## Films with (001) faces that contain nitrogen: calculated surface energy and mean nearest-neighbour distance

Calculations with MACE-MPA-0+D3(BJ) in MACE 0.3.16 provided the surface energy and mean nearest-neighbour distance of 9 films with (001) faces that contain nitrogen, which are listed in the table below.

| crystal | crystal structure | film | surface energy (J/m²) | mean nearest-neighbour distance (Å) |
|---|---|---|---|---|
| LiMgN(001) | Pnma | 10.0 Å | 2.223 | 2.02 |
| AlN(001) | rock salt | 16.2 Å | 1.944 | 2.00 |
| SiGeN2O(001) | P2_1 | 14.4 Å | 1.641 | 1.70 |
| Sc3Al2N5(001) | Immm | 15.2 Å | 3.141 | 2.07 |
| GeN2(001) | Pa-3 | 7.0 Å | 1.257 | 1.60 |
| ScInN2(001) | I4_1/amd | 9.1 Å | 1.500 | 2.21 |
| TaNO(001) | P2_1/c | 7.7 Å | 1.826 | 1.96 |
| MgTiN2(001) | Pnma | 3.6 Å | 1.940 | 1.91 |
| YN(001) | rock salt | 7.3 Å | 1.517 | 2.40 |

The values in the table reveal no clear connection between mean nearest-neighbour distance and surface energy. Among these crystals, YN(001) has the largest mean nearest-neighbour distance, at 2.40 Å, and GeN2(001) the smallest, at 1.60 Å.